Let's look at 10 crystals of space group P6_3/mmc that contain oxygen. We use SIESTA with WC to calculate their density, mean nearest-neighbour distance and minimum direct gap, and the table sums them up. Unlike the other columns, the mean atomic mass follows from the formula rather than from the calculations.

| crystal | mean atomic mass (u) | density (g/cm³) | mean nearest-neighbour distance (Å) | minimum direct gap (eV) |
|---|---|---|---|---|
| InAgO2 | 63.67 | 7.1 | 2.11 | 0.9 |
| YCuO2 | 46.11 | 5.0 | 1.93 | 2.7 |
| AlAgO2 | 41.71 | 6.2 | 1.97 | 2.5 |
| LiNbO2 | 32.96 | 5.7 | 2.12 | 1.6 |
| SnO2 | 50.24 | 2.8 | 1.94 | 0.9 |
| GaAgO2 | 52.40 | 7.2 | 2.03 | 1.7 |
| GeO2 | 34.88 | 2.7 | 1.74 | 2.1 |
| GaInO3 | 46.51 | 6.5 | 2.00 | 1.5 |
| SiO2 | 20.03 | 1.9 | 1.62 | 5.9 |
| AlCuO2 | 30.63 | 5.1 | 1.87 | 2.6 |

The mean nearest-neighbour distance runs from 1.62 Å for SiO2 up to 2.12 Å for LiNbO2. If we compare any two crystals, the one with the larger mean nearest-neighbour distance most often has the higher density as well. LiNbO2 breaks this: its mean nearest-neighbour distance is 2.12 Å against 2.03 Å for GaAgO2, so it has the larger mean nearest-neighbour distance, yet its density of 5.7 g/cm³ is lower than the 7.2 g/cm³ of GaAgO2. We also see it for SnO2 compared with AlCuO2: SnO2 has the larger mean nearest-neighbour distance, 1.94 Å to 1.87 Å, while its density of 2.8 g/cm³ is lower than the 5.1 g/cm³ we get for AlCuO2. In the series AlAgO2 1.97 Å, GaAgO2 2.03 Å, InAgO2 2.11 Å, one element moves down its group, and the mean nearest-neighbour distance climbs at every step. With 1.93 Å for YCuO2 and 1.94 Å for SnO2, the mean nearest-neighbour distance barely differs, yet we get 5.0 g/cm³ and 2.8 g/cm³ for the density.